Band gap and formation energy of selected crystals that contain yttrium

For 8 crystals that contain yttrium I calculated band gap and formation energy with PBE. The runs were done in Quantum ESPRESSO, and the results are in the table. The average atomic mass column is taken from the chemical formula, not computed.

| crystal | mean atomic mass (u) | band gap (eV) | formation energy (eV/atom) |
|---|---|---|---|
| YGa4InN6 (Cm) | 47.22 | 1.4 | -0.521 |
| YAl2BN4 (P3m1) | 26.21 | 2.0 | -0.845 |
| Y4CdAs4S (R3m) | 79.98 | 1.1 | -0.955 |
| YScInN3 (Imm2) | 48.45 | 1.2 | -1.068 |
| YSc4B2N7 (Cm) | 27.74 | 0.8 | -1.232 |
| CsRbCa2Y2Te6 (Amm2) | 103.50 | 1.4 | -1.336 |
| YSc2AlN4 (Cmmm) | 32.73 | 0.2 | -1.561 |
| YN (rock salt) | 51.46 | 0.2 | -1.732 |

As a rule, formation energy and band gap go up together here: a higher formation energy mostly comes with a larger band gap. The tendency breaks for Y4CdAs4S and CsRbCa2Y2Te6. Although the formation energy of Y4CdAs4S (-0.955 eV/atom) is higher than that of CsRbCa2Y2Te6 (-1.336 eV/atom), the band gap of Y4CdAs4S (1.1 eV) is smaller than that of CsRbCa2Y2Te6 (1.4 eV). With PBE, band gaps are usually smaller than the measured values.